Calculations with PET-OMat-S, run in UPET, provide the lattice parameter a, density and elastic constant C11 of the 14 crystals with the rock-salt structure listed below. Unlike the other columns, the mean atomic mass is determined by the formula alone and was not calculated.

| crystal | a (Å) | density (g/cm³) | mean atomic mass (u) | C11 (GPa) |
|---|---|---|---|---|
| AlP | 5.063 | 2.967 | 28.98 | 198.1 |
| CrN | 4.128 | 6.232 | 33.00 | 453.1 |
| NiS | 4.726 | 5.709 | 45.38 | 234.5 |
| NaBr | 6.037 | 3.107 | 51.45 | 39.8 |
| RbF | 5.741 | 3.668 | 52.23 | 49.8 |
| InN | 4.714 | 8.169 | 64.41 | 232.4 |
| LaO | 5.161 | 7.483 | 77.45 | 232.5 |
| ZrAs | 5.470 | 6.742 | 83.07 | 278.1 |
| CeS | 5.694 | 6.193 | 86.09 | 205.9 |
| HfN | 4.534 | 13.719 | 96.25 | 521.8 |
| YTe | 6.167 | 6.132 | 108.25 | 144.8 |
| CdTe | 6.135 | 6.903 | 120.00 | 78.9 |
| SnPb | 6.329 | 8.539 | 162.95 | 87.2 |
| PbBi | 6.512 | 10.012 | 208.09 | 98.3 |

A higher elastic constant C11 is usually accompanied by a smaller lattice parameter a in this table. Not every pair follows the trend. PbBi, whose elastic constant C11 is higher than that of NaBr (98.3 GPa versus 39.8 GPa), has a lattice parameter a of 6.512 Å, which is larger than the 6.037 Å found for NaBr. Similarly, whereas ZrAs has a higher elastic constant C11 than InN (278.1 GPa and 232.4 GPa respectively), the lattice parameter a of ZrAs is larger than that of InN, with values of 5.470 Å and 4.714 Å. Among the crystals in the table, HfN has the highest elastic constant C11, at 521.8 GPa, while NaBr has the lowest, at 39.8 GPa.